## Results for point defects in crystals that contain sulfur: defect formation energy, maximum shift of a host atom and gap between filled and empty levels

The table lists defect formation energy, maximum shift of a host atom and gap between filled and empty levels for 7 point defects in crystals that contain sulfur, calculated with r2SCAN in VASP.

```
crystal   crystal structure                                                      defect  defect formation energy (eV)  max. shift of a host atom (Å)  gap between filled and empty levels (eV)
Zn3SeS2                P3m1                  Se vacancy (site 2 of 2), cell of 35 atoms                         3.734                          0.456                                      1.99
PdS2                      –                   S-on-Pd antisite, sheet, cell of 24 atoms                         1.157                          0.185                                      1.11
Sn4Se3S5                R3m   S-on-Sn antisite (next to 3 S and 3 Se), cell of 24 atoms                         3.066                          0.125                                      0.99
Sn4Se5S3                 Cm  Se-on-Sn antisite (next to 3 S and 3 Se), cell of 24 atoms                         2.297                          0.050                                      0.72
CdS               rock salt                            S interstitial, cell of 33 atoms                         1.615                          0.965                                      0.66
CdHgSeS                P3m1                           Li interstitial, cell of 37 atoms                        -0.986                          0.270                                      0.00
FeS2                   Pnnm                           Fe interstitial, cell of 25 atoms                         3.012                          0.261                                      0.00
```

The S interstitial in CdS tops the table in maximum shift of a host atom with 0.965 Å, while the Se-on-Sn antisite in Sn4Se5S3 comes last with 0.050 Å. The maximum shifts of a host atom do not follow the gaps between filled and empty levels in any recognisable pattern.

The defect energies are for neutral defects, with atoms exchanged with the pure elements.